## The surface energy and ionisation energy of films that contain phosphorus

Below you will find 9 films that contain phosphorus. Their surface energy and ionisation energy were calculated with PBE, and Quantum ESPRESSO was the program used.

```
crystal,crystal structure,film,surface energy (J/m²),ionisation energy (eV)
SrIn2SbP(11-20),P6_3mc,4.4 Å,0.414,3.769
ZnSiAsP(11-20),R3m,5.8 Å,0.399,4.966
Ga2In3As2P3(100),Imm2,6.2 Å,0.590,5.007
In5SbAsP3(11-20),R3m,6.5 Å,0.485,5.019
AlB2P3(11-20),P3m1,8.5 Å,0.837,5.181
Ga2In3P5(100),I-4m2,8.2 Å,0.613,5.192
AlB2SbP2(11-20),P3m1,3.6 Å,0.559,5.322
AlGaPN(11-20),P3m1,7.1 Å,0.371,5.395
Al2GaAs2P(010),Cm,4.0 Å,0.567,5.612
```

A first guess might be that surface energy and ionisation energy go together, but in this table they show no clear relation.